Results for crystals of space group P3m1 that contain oxygen: Poisson's ratio, elastic constant C44, elastic constant C33 and mean nearest-neighbour distance

Listed below are 6 crystals of space group P3m1 that contain oxygen with their Poisson's ratio, elastic constant C44, elastic constant C33 and mean nearest-neighbour distance. All values were calculated with PBEsol in VASP.

```
crystal     Poisson's ratio  C44 (GPa)  C33 (GPa)  mean nearest-neighbour distance (Å)
CaZn3O4               0.424        6.6      184.0                               1.9930
MgHgO2                0.413       11.4      215.9                               2.0290
Cd4SiGeO8             0.382       41.0      242.5                               1.8815
MgZn8CdO10            0.376       31.2      209.7                               1.9822
MgZn2O3               0.361       35.5      224.9                               1.9731
Mg4SiSnO8             0.336       38.9      304.3                               1.8632
```

Where the elastic constant C44 is higher, the mean nearest-neighbour distance is mostly smaller. Against this tendency, MgHgO2 has a higher elastic constant C44 than CaZn3O4 (11.4 GPa against 6.6 GPa) and still a larger mean nearest-neighbour distance (2.0290 Å against 1.9930 Å). The mean nearest-neighbour distance ranges from 1.8632 Å for Mg4SiSnO8 to 2.0290 Å for MgHgO2.